Chlorine-doped crystals: distance to the site's neighbours and substitution energy

The calculations cover 12 chlorine-doped crystals. They were run with PBEsol in Quantum ESPRESSO. The table collects the resulting distance to the site's neighbours and substitution energy.

| crystal | crystal structure | defect | mean distance to neighbours (Å) | substitution energy (eV) |
|---|---|---|---|---|
| Pb2SeS | P4/mmm | Cl-doped, +0.75% biaxial strain in the (001) plane, cell of 32 atoms | 3.0841 | −0.28 |
| ZrSO | P2_13 | Cl-doped, cell of 24 atoms | 2.9080 | 0.63 |
| MnO | R-3m | Cl-doped, cell of 28 atoms | 2.4887 | 3.28 |
| W3MoO12 | Amm2 | Cl-doped, cell of 32 atoms | 2.2916 | 2.08 |
| Ca3SiO5 | R3m | Cl-doped, cell of 27 atoms | 2.5750 | 4.80 |
| LaTa3O9 | C2/m | Cl-doped, cell of 26 atoms | 2.4258 | 3.22 |
| ZrHf3C3N | R3m | Cl-doped, cell of 32 atoms | 2.4815 | 1.75 |
| Pb2TeS | R-3m | Cl-doped, cell of 28 atoms | 3.1546 | −0.63 |
| SnSiO4 | Cmmm | Cl-doped, cell of 24 atoms | 2.1488 | 6.11 |
| NbRuO4 | Cmmm | Cl-doped, cell of 24 atoms | 2.4283 | 2.16 |
| KBr | CsCl type | Cl-doped, cell of 32 atoms | 3.3435 | −0.21 |
| Cd2HgSe3 | I-4m2 | Cl-doped, cell of 30 atoms | 2.7919 | 0.04 |

Cl-doped SnSiO4 has the highest substitution energy here, 6.11 eV. Cl-doped Pb2TeS has the lowest, −0.63 eV. Crystals with a higher substitution energy mostly have a smaller distance to the site's neighbours. This is a tendency, not a strict rule.

One exception is Cl-doped Ca3SiO5 against Cl-doped W3MoO12. Cl-doped Ca3SiO5 has the higher substitution energy (4.80 eV against 2.08 eV). Yet its distance to the site's neighbours is larger: 2.5750 Å against 2.2916 Å. Consider the 7 crystals that contain oxygen. Their substitution energy averages 3.18 eV. For all other crystals, the average is 0.13 eV.

The defects are neutral. Their energies are for atoms exchanged with the pure elements.